## Hydrogen interstitials in crystals that contain chromium compared by maximum shift of a host atom, density of states near the Fermi level and defect formation energy

The table covers 8 hydrogen interstitials in crystals that contain chromium. For each one it lists the maximum shift of a host atom, density of states near the Fermi level and defect formation energy, as calculated in the unnamed plane-wave code with PBEsol.

```
crystal   crystal structure                            defect  max. shift of a host atom (Å)  DOS within 0.4 eV of the Fermi level (states/eV per atom)  defect formation energy (eV)
Nb2Cr2CN             P2_1/m  H interstitial, cell of 25 atoms                          0.088                                                      0.446                         -0.03
CrAl                 P4/nmm  H interstitial, cell of 33 atoms                          0.083                                                      0.538                         -0.08
CrMo3N4               P-6m2  H interstitial, cell of 33 atoms                          0.055                                                      0.546                          1.40
CrB                    Cmcm  H interstitial, cell of 25 atoms                          0.093                                                      0.655                          0.92
Cr3B2                P4/mbm  H interstitial, cell of 31 atoms                          0.219                                                      0.765                          0.57
ThCr2Si2             I4/mmm  H interstitial, cell of 26 atoms                          0.194                                                      0.833                          0.07
TaCr2              P6_3/mmc  H interstitial, cell of 37 atoms                          0.069                                                      0.951                          0.08
CrSi                  P2_13  H interstitial, cell of 33 atoms                          0.083                                                      0.960                         -0.01
```

In this table there is no clear relation between defect formation energy and density of states near the Fermi level. If we sort the table by density of states near the Fermi level, the H interstitial in CrSi comes out on top with 0.960 states/eV per atom and the H interstitial in Nb2Cr2CN at the bottom with 0.446 states/eV per atom. We consider only neutral defects, with energies given for exchange of atoms with the pure elements.